A table of density of states at the Fermi level and volume per atom for crystals of two elements

We calculated the density of states at the Fermi level and volume per atom of 15 crystals of two elements with PBEsol, using VASP 6.6.1, and collect the results here.

```
crystal    structure  DOS at the Fermi level (states/eV per atom)  volume per atom (Å³)
CoSi2         I4/mmm                                         0.29                  11.7
SbO2        fluorite                                         0.47                  12.0
NbCo2    cubic Laves                                         1.49                  12.2
TiCu         WC type                                         1.10                  13.8
Pt3Sn     Cu3Au type                                         0.31                  16.1
LiGa2         P6/mmm                                         0.34                  16.3
Ag2Au      CdI2 type                                         0.26                  16.7
GaHg2          P-62m                                         0.37                  21.9
CaGa2       I4_1/amd                                         0.52                  22.0
YNb             R-3m                                         1.22                  22.3
GeSn       NiAs type                                         0.52                  23.8
MoS3       ReO3 type                                         0.70                  24.8
NiBi4         P4/nbm                                         0.47                  26.4
PtBi4         P4/nbm                                         0.45                  27.6
MoSe3      ReO3 type                                         0.81                  29.2
```

We see no clear trend linking the density of states at the Fermi level to the volume per atom in this set.